# Transverse speed of sound, density, volume per atom and Young's modulus of crystals of three elements

Here you will find 10 crystals of three elements, each with its transverse speed of sound, density, volume per atom and Young's modulus. None of these values are measured. They come from PBEsol calculations run in GPAW.

| crystal | structure | transverse speed of sound (km/s) | density (g/cm³) | volume per atom (Å³) | Young's modulus (GPa) |
|---|---|---|---|---|---|
| BaPCl | Cc | 1.747 | 3.796 | 29.707 | 31.2 |
| SnPb3Se4 | Cmmm | 1.955 | 7.902 | 27.744 | 76.5 |
| SrPbO2 | P4/mmm | 2.470 | 7.944 | 17.079 | 124.7 |
| Tl3IBr2 | P-6m2 | 0.918 | 6.793 | 36.662 | 15.7 |
| BaPbBi2 | P4/mmm | 1.394 | 9.745 | 32.482 | 49.5 |
| AlNiCu | Imm2 | 2.744 | 7.012 | 11.779 | 143.2 |
| Cu2BrCl | P-4m2 | 1.509 | 4.946 | 20.349 | 31.7 |
| Sc3InC | Pm-3m | 4.317 | 4.771 | 18.215 | 208.7 |
| Cs2RuCl6 | Fm-3m | 1.317 | 3.749 | 28.527 | 16.6 |
| TaNbMo | P3m1 | 2.303 | 12.241 | 16.722 | 177.1 |

Sc3InC has the highest transverse speed of sound in the table, at 4.317 km/s. The lowest transverse speed of sound belongs to Tl3IBr2, at 0.918 km/s. As a rule, the transverse speed of sound is higher where the Young's modulus is higher. This is a tendency, not a strict law. BaPbBi2 and BaPCl are an example where the tendency fails: the Young's modulus of BaPbBi2 is higher (49.5 GPa against 31.2 GPa), and still its transverse speed of sound, 1.394 km/s, is lower than the 1.747 km/s found for BaPCl.